### Crystals of four elements and their transverse speed of sound and Young's modulus

Below you'll find 14 crystals of four elements with their transverse speed of sound and Young's modulus. These are calculated values. The method was PET-OMAD-S+D3(BJ), run in UPET.

| crystal | transverse speed of sound (km/s) | Young's modulus (GPa) |
|---|---|---|
| CaMgPb2P4 (I-4) | 1.425 | 26.3 |
| Ti2Pt2SiGe (P-4m2) | 2.611 | 179.8 |
| Si3GeSe4S4 (P1) | 2.198 | 44.5 |
| Sc2AlInN4 (C2/m) | 4.854 | 329.2 |
| Zn2SiGeAs4 (I-4) | 2.798 | 103.2 |
| Al2GaInSb4 (P1) | 2.226 | 65.8 |
| Sc5GaIn2N8 (Cm) | 4.637 | 319.6 |
| GaBiSO6 (P312) | 3.278 | 190.7 |
| Zn2SiSnN4 (Pc) | 3.721 | 215.5 |
| ScAl4GaN6 (Cm) | 4.752 | 226.8 |
| YScAl2N4 (P-42m) | 3.367 | 123.3 |
| Al2GaIn2As5 (R3m) | 2.446 | 77.7 |
| Sc2Al3GaN6 (Amm2) | 6.059 | 424.0 |
| Sc2Al3GaN6 (P3m1) | 5.848 | 403.3 |

Crystals with a higher Young's modulus mostly have a higher transverse speed of sound as well. It is a tendency, not a strict rule. Ti2Pt2SiGe is one case that doesn't fit. Its Young's modulus of 179.8 GPa is higher than the 103.2 GPa of Zn2SiGeAs4. Its transverse speed of sound of 2.611 km/s is lower than the 2.798 km/s of Zn2SiGeAs4.